What follows is a table of 11 crystals of two elements with their density and formation energy, each value calculated with OFR2 in VASP.

| crystal | structure | density (g/cm³) | formation energy (eV/atom) |
|---|---|---|---|
| Pt5Mo | P-62m | 19.65 | −0.1800 |
| ScTa5 | P-62m | 13.96 | 0.3014 |
| CuRu5 | P-6m2 | 11.91 | 0.0893 |
| AuSn | R-3m | 11.71 | −0.1256 |
| CuPd | CsCl type | 10.83 | −0.1055 |
| CuAg | CsCl type | 10.11 | 0.1280 |
| HgSe | rock salt | 10.06 | −0.1273 |
| Ta2Al3 | I4/mmm | 9.01 | −0.1470 |
| NbGe2 | I4/mmm | 8.21 | −0.2678 |
| YTe | WC type | 6.28 | −1.4283 |
| Li2O | rutile | 1.76 | −1.7766 |

The density ranges from 1.76 g/cm³ for Li2O up to 19.65 g/cm³ for Pt5Mo. The density follows the formation energy fairly well, in the sense that crystals whose formation energy is higher mostly have a higher density too. An example that does not follow the pattern is CuAg, whose formation energy of 0.1280 eV/atom exceeds the −0.1800 eV/atom of Pt5Mo, while the density of CuAg (10.11 g/cm³) is lower than that of Pt5Mo (19.65 g/cm³).